The table lists mean nearest-neighbour distance and band gap for 9 films with (110) faces that contain tin. All values were calculated with PBE in CP2K 2026.2.

```json
[
  {"crystal": "Sn(110)", "crystal structure": "I4_1/amd", "film": "8.4 Å", "mean nearest-neighbour distance (Å)": 3.030, "band gap (eV)": 0.000},
  {"crystal": "Ti6HgSn3Pb2(110)", "crystal structure": "–", "film": "7 Å, Pb at the surface", "mean nearest-neighbour distance (Å)": 2.874, "band gap (eV)": 0.000},
  {"crystal": "Ti2HgSn(110)", "crystal structure": "–", "film": "7 Å, Hg at the surface", "mean nearest-neighbour distance (Å)": 2.877, "band gap (eV)": 0.000},
  {"crystal": "W2Si2GeSn(110)", "crystal structure": "–", "film": "9 Å, Sn at the surface", "mean nearest-neighbour distance (Å)": 2.624, "band gap (eV)": 0.000},
  {"crystal": "Ni3Sn4(110)", "crystal structure": "C2/m", "film": "7.8 Å", "mean nearest-neighbour distance (Å)": 2.581, "band gap (eV)": 0.000},
  {"crystal": "HfCo2Sn(110)", "crystal structure": "–", "film": "9 Å, Sn at the surface", "mean nearest-neighbour distance (Å)": 2.614, "band gap (eV)": 0.000},
  {"crystal": "TiSnS4(110)", "crystal structure": "Imma", "film": "7.6 Å", "mean nearest-neighbour distance (Å)": 2.412, "band gap (eV)": 0.558},
  {"crystal": "HfSnS4(110)", "crystal structure": "Imma", "film": "5.2 Å", "mean nearest-neighbour distance (Å)": 2.423, "band gap (eV)": 0.967},
  {"crystal": "SnO2(110)", "crystal structure": "I-42d", "film": "6.2 Å", "mean nearest-neighbour distance (Å)": 2.028, "band gap (eV)": 1.588}
]
```

As a rule, a larger mean nearest-neighbour distance comes with a smaller band gap. The rule is not strict. HfSnS4(110) and TiSnS4(110) are one exception. The mean nearest-neighbour distance of HfSnS4(110) is larger (2.423 Å against 2.412 Å). But its band gap is larger (0.967 eV against 0.558 eV).